The data set covers 12 nitrogen vacancies. For each of them it gives the maximum shift of a host atom and outward shift of the neighbours, calculated with PET-OMat-S using UPET.

\begin{tabular}{lrrrr}
\hline
crystal & crystal structure & defect & max. shift of a host atom (Å) & mean outward shift of neighbours (Å) \\
\hline
Sc3In2N5 & C2/m & N vacancy (site 1 of 3), cell of 29 atoms & 0.23 & 0.022 \\
ScAl2Ga3N6 & Cm & N vacancy (next to 2 Al and 2 Ga), cell of 35 atoms & 0.21 & 0.014 \\
ScAl2GaN4 & Pm & N vacancy (next to 3 Al and 1 Ga), cell of 31 atoms & 0.20 & 0.041 \\
Al5GaN6 & Cm & N vacancy (site 4 of 6), cell of 23 atoms & 0.12 & -0.042 \\
ZrTiN2 & P-6m2 & N vacancy, cell of 35 atoms & 0.12 & 0.042 \\
Sc2AlN3 & Immm & N vacancy (site 1 of 2), cell of 29 atoms & 0.10 & 0.059 \\
Si3N4 & P31c & N vacancy (site 1 of 4), cell of 27 atoms & 0.09 & -0.031 \\
GaAlN2 & Cm & N vacancy (site 3 of 6), cell of 35 atoms & 0.08 & -0.024 \\
Al4PN3 & P3m1 & N vacancy (site 1 of 3), cell of 31 atoms & 0.06 & -0.003 \\
ScAlN2 & R-3m & N vacancy, cell of 27 atoms & 0.06 & 0.048 \\
Fe8CN & Fm-3m & N vacancy, cell of 39 atoms & 0.05 & -0.053 \\
Hf4CN3 & R-3m & N vacancy (site 1 of 2), cell of 31 atoms & 0.04 & 0.032 \\
\hline
\end{tabular}

The largest outward shift of the neighbours in the table belongs to the N vacancy in Sc2AlN3, at 0.059 Å, and the smallest to the N vacancy in Fe8CN, at -0.053 Å. Sorting the entries by outward shift of the neighbours does not put them in any recognisable order of maximum shift of a host atom. Averaged over the 5 crystals that contain scandium, the outward shift of the neighbours is 0.037 Å, against -0.011 Å for the rest.